# Electron affinity, ionisation energy and mean nearest-neighbour distance for a set of films that contain germanium

Calculations with PBEsol in GPAW 26.7.0 were carried out for 7 films that contain germanium. The table gives the resulting electron affinity, ionisation energy and mean nearest-neighbour distance.

| crystal | crystal structure | film | electron affinity (eV) | ionisation energy (eV) | mean nearest-neighbour distance (Å) |
|---|---|---|---|---|---|
| MgGeN2(11-20) | P3m1 | 11.2 Å | 4.12 | 4.779 | 1.869 |
| Ge2Sb2Te5(010) | Cm | 12.0 Å | 4.16 | 4.571 | 2.801 |
| GePb3C2(11-20) | P3m1 | 7.8 Å | 4.19 | 4.259 | 2.295 |
| MgTiAu2Ge2(11-20) | R3m | 6.4 Å | 4.44 | 4.476 | 2.566 |
| Al4GeO8(001) | C2/m | 22.7 Å | 4.55 | 6.675 | 1.801 |
| Si3GeC2(100) | Imm2 | 9.6 Å | 4.76 | 5.317 | 1.952 |
| ZnGeN2(11-20) | R3m | 8.0 Å | 5.13 | 5.522 | 1.856 |

The ionisation energy ranges from 4.259 eV for GePb3C2(11-20) to 6.675 eV for Al4GeO8(001). The mean nearest-neighbour distance and the ionisation energy tend to move in opposite directions: where the mean nearest-neighbour distance is larger, the ionisation energy is mostly lower. Comparing Ge2Sb2Te5(010) with GePb3C2(11-20) gives a counterexample. The mean nearest-neighbour distance is larger for Ge2Sb2Te5(010) (2.801 Å against 2.295 Å), while the ionisation energy is higher (4.571 eV against 4.259 eV).